**Table of density of states near the Fermi level and work function for films with (110) faces**

The density of states near the Fermi level and work function were calculated for 10 films with (110) faces. The method is PBEsol. The program is CP2K 2026.2.

\begin{tabular}{lrrrr}
\hline
crystal & crystal structure & film & DOS within 0.2 eV of the Fermi level (states/eV per atom) & work function (eV) \\
\hline
Re2W5(110) & C2/m & 4.3 Å & 0.985 & 4.749 \\
Ta5Nb9Ag6(110) & – & 12 Å, Ag at the surface & 0.972 & 4.392 \\
Fe2RuPb(110) & Heusler & 4.3 Å & 0.930 & 4.295 \\
Y2AuHgPb2(110) & – & 10 Å, Hg at the surface & 0.678 & 4.300 \\
LaSe(110) & rock salt & 8.5 Å & 0.599 & 2.645 \\
ZrTaSi4(110) & – & 7 Å, Ta at the surface & 0.556 & 4.102 \\
Mg2AlIn(110) & – & 9 Å, Al at the surface & 0.512 & 4.143 \\
HfTi2N3(110) & I4/mmm & 4.3 Å & 0.479 & 2.419 \\
IrRuSi2(110) & – & 15 Å, Ru at the surface & 0.467 & 5.108 \\
AlPt5Si4(110) & – & 8 Å, Al at the surface & 0.370 & 4.501 \\
\hline
\end{tabular}

The density of states near the Fermi level and the work function show no clear relation in this table. The work function ranges from 2.419 eV for HfTi2N3(110) to 5.108 eV for IrRuSi2(110).